Below you will find 15 crystals of space group R3, together with their maximum zone-centre phonon frequency without LO shift and volume per atom. These numbers were calculated using MACE and MACE-MPA-0.

| crystal | max. phonon at Γ, no LO shift (cm⁻¹) | volume per atom (Å³) |
|---|---|---|
| Ni3Si4Ge | 316 | 12.9 |
| Ni4PtSi3 | 370 | 12.1 |
| Sc2RuBiO6 | 547 | 12.9 |
| AlCuSn2O6 | 612 | 11.3 |
| Pt3PO4F3 | 941 | 17.3 |
| Mn2CdSnO6 | 577 | 12.0 |
| LiAgIr2O6 | 558 | 11.0 |
| GaIn6Sb7 | 193 | 35.1 |
| TiAg2WS6 | 414 | 19.7 |
| Li2TaOsSe6 | 309 | 20.6 |
| CdCuSn2O6 | 552 | 12.6 |
| Ag6SbPSe6 | 293 | 25.5 |
| Be4InAu3 | 364 | 13.6 |
| MgZn5O6 | 506 | 12.4 |
| VCr3Si4 | 423 | 12.6 |

There is a tendency here: the higher the maximum zone-centre phonon frequency without LO shift, the smaller the volume per atom. It does not hold for every pair. Compare Pt3PO4F3 with Ni4PtSi3. Although Pt3PO4F3 has the higher maximum zone-centre phonon frequency without LO shift of the two (941 cm⁻¹ and 370 cm⁻¹), its volume per atom of 17.3 Å³ is larger than the 12.1 Å³ of Ni4PtSi3. If we pick out the 7 crystals that contain oxygen, their average volume per atom is 12.8 Å³. For the others, it is 19.0 Å³. The volume per atom ranges from 11.0 Å³ for LiAgIr2O6 up to 35.1 Å³ for GaIn6Sb7.